For 13 films that contain selenium, the band gap, electron affinity and ionisation energy were calculated with LDA using GPAW, and the results are collected in the table below. The geometries come from an earlier relaxation with PBE.

```
crystal           crystal structure                     film  band gap (eV)  electron affinity (eV)  ionisation energy (eV)
SiSe2(110)                    I-42d                   10.6 Å           1.88                     4.5                    6.35
BeSe(11-20)                       –  11 Å, Se at the surface           4.16                     2.0                    6.20
Si5Se2S8(110)                     –  10 Å, Se at the surface           2.03                     4.1                    6.13
Cd2HgSeS2(11-20)               P3m1                    6.4 Å           1.20                     4.7                    5.93
ZnSe(110)               zinc blende                   18.3 Å           1.28                     4.6                    5.89
Zn3TeSeS(010)                    Cm                    6.1 Å           1.91                     4.0                    5.88
AlCuSe2(110)                  I-42d                   10.0 Å           1.22                     4.4                    5.61
Bi2SeO2(101)                 I4/mmm                    3.7 Å           1.63                     3.8                    5.46
InCuSe2(110)                  I-42d                    4.2 Å           1.18                     4.2                    5.34
CdPbTeSe(11-20)                 R3m                    8.7 Å           1.56                     3.7                    5.27
Nb2Se3(010)                  P2_1/m                    5.2 Å           0.29                     4.7                    5.02
SnPbSe2(100)                 P4/nmm                    4.3 Å           1.21                     3.8                    4.99
Pb5Se3S2(110)                  C2/m                    4.1 Å           0.62                     4.0                    4.63
```

The largest band gap here is that of BeSe(11-20), 4.16 eV, and the smallest is found for Nb2Se3(010), 0.29 eV. The band gap and the ionisation energy broadly move together. A crystal with a larger band gap will usually have a higher ionisation energy, though not always. The trend does not hold everywhere. Compare Bi2SeO2(101) and Cd2HgSeS2(11-20), with a band gap of 1.63 eV and 1.20 eV respectively. Although Bi2SeO2(101) has the larger band gap, its ionisation energy of 5.46 eV is lower than the 5.93 eV found for Cd2HgSeS2(11-20).